**Calculated net spin moments per atom of crystals that contain titanium**

Using VASP 6.6.1 with rev-vdW-DF2+U, I obtained net spin moments per atom for 6 crystals that contain titanium. These are listed in the table. Before these calculations, I had relaxed the crystal structures with PBEsol. The mean atomic mass is not a result of the calculations. It follows directly from the formula.

<table>
<tr><th>crystal</th><th>structure</th><th>net moment per atom (μB)</th><th>mean atomic mass (u)</th></tr>
<tr><td>TiMnO3</td><td>R-3</td><td>0.000</td><td>30.2</td></tr>
<tr><td>Y2TiCoO6</td><td>Fm-3m</td><td>0.083</td><td>38.1</td></tr>
<tr><td>Lu2TiCoO6</td><td>Fm-3m</td><td>0.086</td><td>55.3</td></tr>
<tr><td>La2TiCoO6</td><td>Fm-3m</td><td>0.100</td><td>48.1</td></tr>
<tr><td>Pr2TiCoO6</td><td>Fm-3m</td><td>0.492</td><td>48.5</td></tr>
<tr><td>Gd2TiCoO6</td><td>Fm-3m</td><td>1.499</td><td>51.7</td></tr>
</table>

The largest net spin moment per atom in the table belongs to Gd2TiCoO6 (1.499 μB), the smallest to TiMnO3 (0.000 μB). Crystals with a larger net spin moment per atom mostly have a higher mean atomic mass as well. Pr2TiCoO6 and Lu2TiCoO6 are an exception. Pr2TiCoO6 has the larger net spin moment per atom (0.492 μB against 0.086 μB). Yet its mean atomic mass is lower, at 48.5 u against 55.3 u.

Some of these crystals exist only on paper, and calculations like these do not show whether they can all be made.